**Effective hole mass and minimum direct gap of crystals of space group P3m1 from calculation**

Calculated effective hole mass and minimum direct gap of 9 crystals of space group P3m1 are collected in the table. All values were obtained with RPBE in SIESTA. The calculations start from structures previously relaxed with PBE.

```json
[
  {"crystal": "Sc2Al3BN6", "hole mass (mₑ)": 1.39, "minimum direct gap (eV)": 2.28},
  {"crystal": "Y2Al3BN6", "hole mass (mₑ)": 0.94, "minimum direct gap (eV)": 1.78},
  {"crystal": "Al3InN4", "hole mass (mₑ)": 0.70, "minimum direct gap (eV)": 1.50},
  {"crystal": "Al3Ga2BN6", "hole mass (mₑ)": 0.68, "minimum direct gap (eV)": 3.00},
  {"crystal": "Al2GaIn3N6", "hole mass (mₑ)": 0.41, "minimum direct gap (eV)": 0.53},
  {"crystal": "Ga3InN4", "hole mass (mₑ)": 0.39, "minimum direct gap (eV)": 0.72},
  {"crystal": "Al2Ga4As3P3", "hole mass (mₑ)": 0.22, "minimum direct gap (eV)": 0.98},
  {"crystal": "BeCdHgTe3", "hole mass (mₑ)": 0.16, "minimum direct gap (eV)": 0.67},
  {"crystal": "Al2In4As3P3", "hole mass (mₑ)": 0.16, "minimum direct gap (eV)": 0.62}
]
```

The effective hole mass mostly increases together with the minimum direct gap. The trend does not hold for Al3Ga2BN6 and Y2Al3BN6. Although the minimum direct gap of Al3Ga2BN6 is larger (3.00 eV compared with 1.78 eV), its effective hole mass is smaller, at 0.68 mₑ against 0.94 mₑ.

Such calculations leave open whether each crystal can be prepared. Some of them exist only on paper.